This table records the calculated surface energy and mean nearest-neighbour distance for 14 films with (001) faces. All calculations were done with PET-MAD-S 1.6 in UPET.

| crystal | crystal structure | film | surface energy (J/m²) | mean nearest-neighbour distance (Å) |
|---|---|---|---|---|
| NiGe(001) | Pnma | 5.7 Å | 1.5 | 2.323 |
| TiMo(001) | P2_1/m | 15.2 Å | 2.6 | 2.596 |
| Nb2W(001) | Fmmm | 20.6 Å | 2.1 | 2.756 |
| Rh(001) | fcc | 11.5 Å | 2.6 | 2.645 |
| ReW2(001) | Fmmm | 13.3 Å | 3.6 | 2.660 |
| PbTe(001) | rock salt | 13.1 Å | 0.2 | 3.051 |
| NbC(001) | rock salt | 9.0 Å | 1.4 | 2.145 |
| Fe(001) | fcc | 18.7 Å | 3.6 | 2.364 |
| TiSi2(001) | Cmcm | 3.6 Å | 1.8 | 2.428 |
| YAsO4(001) | I4_1/a | 5.6 Å | 0.9 | 1.792 |
| LaB12(001) | Fm-3m | 11.4 Å | 3.0 | 1.777 |
| WMo2(001) | Fmmm | 6.7 Å | 3.0 | 2.670 |
| PdAs2(001) | Pa-3 | 9.1 Å | 0.9 | 2.431 |
| SnSe(001) | rock salt | 8.9 Å | 0.3 | 2.912 |

The values did not reveal any clear link between the surface energy and the mean nearest-neighbour distance. Of the crystals in the table, PbTe(001) had the largest mean nearest-neighbour distance, at 3.051 Å, and LaB12(001) the smallest mean nearest-neighbour distance, at 1.777 Å.